# Results for crystals of the WC type: Fermi velocity and density of states near the Fermi level

Calculations were carried out with SIESTA at the AM05 level for 6 crystals of the WC type. The Fermi velocity and density of states near the Fermi level obtained are listed below. The geometries used were obtained from a preceding relaxation with PBEsol. The column for the mean atomic mass is given by the formula and does not depend on the calculations.

| crystal | mean Fermi velocity (×10⁵ m/s) | mean atomic mass (u) | DOS within 0.2 eV of the Fermi level (states/eV per atom) |
|---|---|---|---|
| NiPt | 2.42 | 126.89 | 1.74 |
| CoAg | 2.83 | 83.40 | 1.26 |
| AgRu | 3.44 | 104.47 | 1.41 |
| AlAg | 9.97 | 67.43 | 0.24 |
| InAg | 11.73 | 111.34 | 0.27 |
| AgSn | 12.14 | 113.29 | 0.33 |

Among the crystals listed, the Fermi velocity is highest for AgSn, at 12.14 ×10⁵ m/s, and lowest for NiPt, at 2.42 ×10⁵ m/s. Crystals with a higher density of states near the Fermi level tend to have a lower Fermi velocity. Not every pair fits. For AgSn the density of states near the Fermi level is 0.33 states/eV per atom and the Fermi velocity is 12.14 ×10⁵ m/s. For AlAg they are 0.24 states/eV per atom and 9.97 ×10⁵ m/s. The Fermi velocity of AgSn is higher, although its density of states near the Fermi level is higher.